This table contains defect formation energy and gap between filled and empty levels of 7 point defects in crystals that contain tungsten, computed at the PBE level with the unnamed code.

| crystal | crystal structure | defect | defect formation energy (eV) | gap between filled and empty levels (eV) |
|---|---|---|---|---|
| CsInWMoO8 | P3m1 | O vacancy (site 2 of 4), cell of 35 atoms | 4.62 | 1.212 |
| Li2CuWMoO8 | P1 | Cu-on-Li antisite (site 2 of 2), cell of 26 atoms | 3.13 | 0.000 |
| WO3 | Cmcm | H interstitial, cell of 33 atoms | 2.47 | 1.025 |
| WMoSi4 | P2 | W vacancy (site 1 of 3), cell of 35 atoms | 2.26 | 0.000 |
| WS2 | – | S vacancy, sheet, cell of 35 atoms | 1.58 | 1.291 |
| WMoS4 | – | W-on-Mo antisite, sheet, cell of 36 atoms | 0.19 | 1.690 |
| WSeS | – | S-on-Se antisite, sheet, cell of 36 atoms | -0.47 | 1.680 |

In general, the gap between filled and empty levels is smaller where the defect formation energy is higher. An exception is seen for the O vacancy in CsInWMoO8 and the W vacancy in WMoSi4: the O vacancy in CsInWMoO8 has the higher defect formation energy of the two (4.62 eV against 2.26 eV), yet its gap between filled and empty levels is larger (1.212 eV against 0.000 eV).

The defects are neutral, and their energies are given for atoms exchanged with the pure elements.